**Calculated defect formation energy and maximum shift of a host atom for point defects in crystals that contain carbon**

Below are the calculated defect formation energy and maximum shift of a host atom of 16 point defects in crystals that contain carbon. The calculations used PET-OMAD-S as implemented in UPET 0.3.1.

```
crystal	crystal structure	defect	defect formation energy (eV)	max. shift of a host atom (Å)
WMoC2	Pmm2	C interstitial, cell of 33 atoms	4.724	0.058
TaC	P6_3mc	Ta vacancy (site 2 of 2), cell of 31 atoms	4.164	0.481
Zr2CN	P4/mmm	N interstitial, cell of 33 atoms	2.712	0.194
Si7C	P-4m2	Si vacancy (site 3 of 4), cell of 31 atoms	2.632	0.418
ScHf2C3	P-3m1	Sc-on-Hf antisite, cell of 24 atoms	1.584	0.025
TiTa2C3	Immm	H interstitial, cell of 31 atoms	1.550	0.134
W2C	Pbcn	C interstitial, cell of 25 atoms	1.512	0.132
HfSiC2	P3m1	Si-on-C antisite (next to 1 Hf and 3 Si), cell of 32 atoms	1.266	0.481
Re2C	P6_3/mmc	H interstitial, cell of 25 atoms	0.718	0.028
NbSiC2	P3m1	C vacancy (next to 4 Nb), cell of 31 atoms	0.626	0.193
TaSi3C4	Cm	C vacancy (site 3 of 4), cell of 23 atoms	-0.356	1.436
ZrTaC2	R-3m	Zr-on-Ta antisite, cell of 28 atoms	-0.380	0.050
Si7C3	R3m	Si vacancy (site 7 of 7), cell of 29 atoms	-0.512	2.098
Si2GeC	R3m	Ge vacancy, cell of 27 atoms	-0.782	0.508
Ta6CN2	P312	N interstitial, cell of 28 atoms	-1.289	0.090
TiNb2CN2	P-3m1	N-on-C antisite, cell of 24 atoms	-1.387	0.098
```

In maximum shift of a host atom, the table spans from the Sc-on-Hf antisite in ScHf2C3, at 0.025 Å, up to the Si vacancy in Si7C3, at 2.098 Å. The defect formation energy and the maximum shift of a host atom vary largely independently of one another across the table.

Each defect is treated as neutral, and its energy is taken for atoms exchanged with the pure elements.